**Computed maximum zone-centre phonon frequency without LO shift, formation energy, minimum optical phonon frequency and mean nearest-neighbour distance for crystals of four elements**

The maximum zone-centre phonon frequency without LO shift, formation energy, minimum optical phonon frequency and mean nearest-neighbour distance shown here for 18 crystals of four elements were not measured but calculated, with MACE-MPA-0 as implemented in MACE.

| crystal | structure | max. phonon at Γ, no LO shift (cm⁻¹) | formation energy (eV/atom) | min. optical phonon at Γ (cm⁻¹) | mean nearest-neighbour distance (Å) |
|---|---|---|---|---|---|
| AlInFe2Co4 | R-3m | 345.0 | -0.126 | 119.90 | 2.442 |
| Al5CuWMo | P4/mmm | 330.9 | -0.200 | 100.23 | 2.632 |
| GeSnSeS | P4/mmm | 126.6 | -0.265 | -141.36 | 2.850 |
| AlGa3In4N8 | P3m1 | 691.8 | -0.281 | 40.43 | 2.033 |
| SrZnAl2As | P3m1 | 267.1 | -0.301 | 54.75 | 2.652 |
| TiCoSiGe | Pmn2_1 | 328.6 | -0.392 | -63.84 | 2.422 |
| Pb5Te2SeS2 | I4mm | 237.7 | -0.460 | -81.02 | 2.970 |
| Zr2TiMoSi8 | P2 | 351.4 | -0.490 | 118.69 | 2.559 |
| Sr2IrS2O2 | Imm2 | 578.1 | -1.527 | -72.05 | 2.279 |
| TaAlGe2O6 | P4/mmm | 753.1 | -2.115 | -254.36 | 2.037 |
| ScTaSn2O6 | Fm-3m | 795.0 | -2.418 | -183.08 | 2.184 |
| Sr2HfPbO6 | I4/m | 723.8 | -2.700 | -100.28 | 2.196 |
| KLaNb2O6 | I-42m | 631.7 | -2.803 | -61.72 | 2.167 |
| SrZr2PbO6 | Amm2 | 730.6 | -2.974 | -48.78 | 2.148 |
| ZrHfNb2O8 | Amm2 | 635.4 | -3.005 | 51.95 | 2.062 |
| Zr2TiNbO8 | C2/m | 659.6 | -3.161 | -94.30 | 2.044 |
| Sr2HfTaO6 | C2/m | 688.5 | -3.267 | 48.86 | 2.156 |
| LaLuAl2O6 | P-3m1 | 830.8 | -3.329 | 84.62 | 1.951 |

Of the crystals in the table, AlInFe2Co4 had the highest formation energy, at -0.126 eV/atom, and LaLuAl2O6 the lowest, at -3.329 eV/atom. In most cases, a higher maximum zone-centre phonon frequency without LO shift was accompanied by a lower formation energy.

This did not hold for AlGa3In4N8 and Sr2IrS2O2. The maximum zone-centre phonon frequency without LO shift of AlGa3In4N8, 691.8 cm⁻¹, exceeded that of Sr2IrS2O2, 578.1 cm⁻¹, but the formation energy of AlGa3In4N8 was higher, at -0.281 eV/atom against -1.527 eV/atom. Another exception involved TaAlGe2O6 and ZrHfNb2O8. Although TaAlGe2O6 had the higher maximum zone-centre phonon frequency without LO shift, at 753.1 cm⁻¹ against 635.4 cm⁻¹ for ZrHfNb2O8, its formation energy of -2.115 eV/atom was higher than the -3.005 eV/atom found for ZrHfNb2O8. Although the maximum zone-centre phonon frequency without LO shift of AlGa3In4N8, 691.8 cm⁻¹, was close to that of Sr2HfTaO6, 688.5 cm⁻¹, their formation energy differed markedly, at -0.281 eV/atom and -3.267 eV/atom. For the rest of the table the mean formation energy was -0.314 eV/atom, whereas for the 10 crystals that contain oxygen it was -2.730 eV/atom. Negative entries in the phonon frequency table represented imaginary frequencies. Their presence showed that the structure was unstable in this form.